**Results for crystals of space group P6_3/mmc that contain magnesium: mean nearest-neighbour distance and formation energy**

I computed the mean nearest-neighbour distance and formation energy for 9 crystals of space group P6_3/mmc that contain magnesium with PBEsol, using GPAW, and collect the results in the following table.

| crystal | mean nearest-neighbour distance (Å) | formation energy (eV/atom) |
|---|---|---|
| MgO | 2.0202 | −2.7005 |
| CsMgCl3 | 2.7122 | −2.0475 |
| MgTlCl3 | 2.6644 | −1.5396 |
| MgAlAu2 | 2.6942 | −0.5444 |
| MgGaAu2 | 2.7071 | −0.4662 |
| Mg2Cu3Si | 2.5609 | −0.2674 |
| LiMgSn | 2.9222 | −0.2655 |
| Na2MgSn | 3.0877 | −0.2194 |
| SrMg2 | 3.3349 | −0.1008 |

In this table SrMg2 has the largest mean nearest-neighbour distance, 3.3349 Å, and MgO the smallest, 2.0202 Å. Crystals with a larger mean nearest-neighbour distance mostly have a higher formation energy as well. One counterexample is CsMgCl3 compared with Mg2Cu3Si. Its mean nearest-neighbour distance is larger (2.7122 Å versus 2.5609 Å), while its formation energy is lower (−2.0475 eV/atom versus −0.2674 eV/atom). Nearly the same mean nearest-neighbour distance does not mean the same formation energy here: MgTlCl3 has 2.6644 Å and −1.5396 eV/atom, MgGaAu2 has 2.7071 Å and −0.4662 eV/atom.